# Volume per atom and formation energy of crystals that contain nitrogen

The table below lists the volume per atom and formation energy of 15 crystals that contain nitrogen, as calculated with r2SCAN in VASP 6.6.1.

```
crystal        structure  volume per atom (Å³)  formation energy (eV/atom)
Sr2IN               R-3m                27.134                      -1.384
La2ZrS2N2          P-6m2                20.601                      -1.669
ZrWN2                P-6                11.765                      -1.170
Hf3AlN              Cmcm                16.531                      -1.092
B2SbN               P3m1                12.130                       0.786
ZrHfTiN3            P3m1                11.079                      -1.962
Zr8Mo4CN3          P-3m1                16.096                      -0.634
BaSrH3NO6            P-6                12.157                      -1.692
HfTaNbN3            I4mm                11.078                      -1.418
ScAl6Ga4InN12         P1                11.437                      -1.202
Al2PN               Ima2                14.939                      -0.862
GaBiN2              R-3m                13.005                       0.479
HfTa7N8             Cmmm                10.801                      -1.106
Ta4CN2            I4/mmm                12.005                      -0.921
ZnMoN2             P-3m1                10.138                      -0.129
```

No clear relation between the volume per atom and the formation energy is evident in this table. B2SbN and Ta4CN2 have nearly the same volume per atom, 12.130 Å³ and 12.005 Å³, yet clearly different values of formation energy, 0.786 eV/atom and -0.921 eV/atom.